Lattice parameter c, mean nearest-neighbour distance and lattice parameter b of crystals of space group Cm that contain phosphorus

The table lists the lattice parameter c, mean nearest-neighbour distance and lattice parameter b of 8 crystals of space group Cm that contain phosphorus, calculated with r2SCAN+D3(BJ) in GPAW.

\begin{tabular}{lrrr}
\hline
crystal & c (Å) & mean nearest-neighbour distance (Å) & b (Å) \\
\hline
AlIn3P4 & 7.0656 & 2.449 & 4.08 \\
Al4SbAs2P & 7.0149 & 2.432 & 4.05 \\
Al4As3P & 6.8662 & 2.408 & 3.97 \\
Ga4As3P & 6.8351 & 2.407 & 3.95 \\
AlGa3As2P2 & 6.8022 & 2.383 & 3.93 \\
AlGa3P4 & 6.6823 & 2.361 & 3.86 \\
AlB3P4 & 5.9038 & 2.008 & 3.34 \\
B2PN & 4.9525 & 1.611 & 2.75 \\
\hline
\end{tabular}

The sequence of the crystals is the same whether one sorts by the mean nearest-neighbour distance or by the lattice parameter c. The mean nearest-neighbour distance ranges from 1.611 Å for B2PN to 2.449 Å for AlIn3P4.